Calculated values of effective electron mass and minimum direct gap for 8 crystals of three elements are collected in the table. The calculations used PBEsol in FLEUR MaX-R8.1. The crystal structures were relaxed beforehand with another method, PBE. The column of mean atomic mass follows from the formula alone.

```
crystal	structure	electron mass (mₑ)	minimum direct gap (eV)	mean atomic mass (u)
Li6AsP	P-6m2	0.290	1.913	18.4
SrCa2F6	I4/mmm	0.550	6.892	31.3
KNaCl2	P-3m1	0.423	4.755	33.2
Ca2PbF6	P-3m1	0.735	4.932	44.6
PbClF	P6_3/mmc	0.589	3.518	87.2
La2Se2S	P-6m2	0.913	1.510	93.6
RbBiSe2	R-3m	0.168	1.383	113.1
ZnHg2Te3	C2	0.227	0.836	141.6
```

- Looking at the minimum direct gap alone, the range runs from 0.836 eV for ZnHg2Te3 to 6.892 eV for SrCa2F6.
- On the whole, the crystals with a larger minimum direct gap are those with a lower mean atomic mass, with some exceptions.
- Against the trend, the mean atomic mass of Ca2PbF6 (44.6 u) is higher than that of Li6AsP (18.4 u), even though the minimum direct gap of Ca2PbF6 is larger, 4.932 eV against 1.913 eV.